## Results for crystals of space group P3m1: minimum direct gaps

Listed are 8 crystals of space group P3m1 with their minimum direct gaps, as calculated by HSE06 in VASP 6.6.1. Structures relaxed previously with PBEsol were used for these calculations. Mean atomic masses are given for reference and were obtained from the formulae, not from the calculations.

| crystal | mean atomic mass (u) | minimum direct gap (eV) |
|---|---|---|
| MgCdTe2 | 98.0 | 2.2 |
| MgHgO2 | 64.2 | 1.0 |
| Mg4TeSe3 | 57.7 | 2.6 |
| Al4SbAs2P | 51.3 | 1.3 |
| ScGaInN3 | 45.3 | 3.0 |
| Ga2BP3 | 40.5 | 1.7 |
| InB2N3 | 29.7 | 0.6 |
| ScAl5N6 | 22.0 | 4.3 |

For ScAl5N6, a minimum direct gap of 4.3 eV is obtained, the largest in the table. The smallest, 0.6 eV, is obtained for InB2N3. A clear connection between the minimum direct gap and the mean atomic mass is not apparent in these data.